Computed volume per atom and effective hole mass for crystals of space group P1

For 7 crystals of space group P1 I calculated volume per atom and effective hole mass with r2SCAN+D3(BJ)-ATM. The runs were done in the unnamed plane-wave code, and the results are in the table. Unlike the other columns, mean atomic mass follows from the formula and was not calculated.

| crystal | volume per atom (Å³) | mean atomic mass (u) | hole mass (mₑ) |
|---|---|---|---|
| Y2TaNbO8 | 11.8 | 48 | 1.80 |
| Zr3HfO8 | 11.3 | 48 | 1.92 |
| ZrHf3O8 | 11.1 | 63 | 1.92 |
| TaNbS5 | 22.8 | 62 | 1.63 |
| TaNbO5 | 12.8 | 51 | 2.05 |
| Al2Ga4As3P3 | 21.3 | 54 | 0.23 |
| Y2AlGa2InN6 | 13.6 | 45 | 1.44 |

In most cases, the crystal with the larger volume per atom has the smaller effective hole mass. Compare TaNbO5 with Zr3HfO8: volume per atom 12.8 Å³ against 11.3 Å³, so TaNbO5 has the larger volume per atom. Its effective hole mass, 2.05 mₑ, is still larger than the 1.92 mₑ of Zr3HfO8. 4 of the crystals contain oxygen. Their mean effective hole mass is 1.92 mₑ, compared with 1.10 mₑ for the rest. The effective hole mass of TaNbO5 is the largest in the set (2.05 mₑ), and that of Al2Ga4As3P3 is the smallest (0.23 mₑ).

Not all of these crystals are necessarily makeable. The calculations don't address that, and some exist only on paper.